Band gaps of crystals that contain tin

What follows is a table of band gaps for 9 crystals that contain tin, computed with rSCAN in VASP. Structures came from an earlier relaxation with PBEsol. Mean atomic masses are taken from the formulas rather than calculated.

\begin{tabular}{lrrr}
\hline
crystal & structure & band gap (eV) & mean atomic mass (u) \\
\hline
NiAu3Sn4 & P-3m1 & 0.00 & 140.56 \\
Sn6Te3Se2S & C2/m & 0.00 & 107.09 \\
HfSnSe4 & Cmmm & 0.00 & 102.18 \\
SrSnSe3 & P6\_3/mmc & 0.00 & 88.65 \\
TiSnPb2S6 & Amm2 & 1.30 & 77.33 \\
HfTiSn2O6 & P4/mmm & 1.36 & 55.98 \\
FeCu2SnS4 & Fmm2 & 0.24 & 53.74 \\
TiSnS2O2 & Cmmm & 0.53 & 43.78 \\
MgGa2SnN4 & Pm & 1.33 & 42.31 \\
\hline
\end{tabular}

Mostly, the crystals with a larger band gap show a lower mean atomic mass. Compare TiSnPb2S6 with FeCu2SnS4: TiSnPb2S6 has the larger band gap, 1.30 eV against 0.24 eV, while its mean atomic mass of 77.33 u is higher than the 53.74 u of FeCu2SnS4. HfTiSn2O6 and TiSnS2O2 break the pattern as well. The band gap of HfTiSn2O6 is larger, at 1.36 eV compared with 0.53 eV, but its mean atomic mass (55.98 u) is higher than that of TiSnS2O2 (43.78 u).